This entry records calculated band gap and electron affinity for 11 sheets that contain sulfur. All values were obtained with rev-vdW-DF2 as implemented in CP2K 2026.2. The crystal structures were relaxed beforehand with PBE+D3(BJ).

```
crystal             form  band gap (eV)  electron affinity (eV)
W2MoS6      single layer            1.9                    4.07
MoS2        single layer            1.8                    4.31
NbReWS6     single layer            1.4                    4.52
ZrHfSn2S8       2 layers            1.2                    5.60
HfS2            5 layers            1.0                    5.40
PtSn2Se4S2  single layer            1.0                    4.88
Pt3SnSe6S2  single layer            0.9                    4.66
Hf3Se2S4    single layer            0.9                    5.23
ZrHf2Se2S4      2 layers            0.7                    5.36
Hf3TiS8         2 layers            0.6                    5.79
Hf2TiS6     single layer            0.6                    5.76
```

The largest electron affinity in the table belongs to Hf3TiS8, at 5.79 eV. The smallest belongs to W2MoS6, at 4.07 eV. Crystals with a larger electron affinity tend to have a smaller band gap.

ZrHfSn2S8 and Pt3SnSe6S2 run against this tendency. ZrHfSn2S8 has the larger electron affinity of the two (5.60 eV against 4.66 eV), yet its band gap is larger (1.2 eV against 0.9 eV). The mean electron affinity is 5.52 eV among the 6 crystals that contain hafnium and 4.49 eV among those that do not.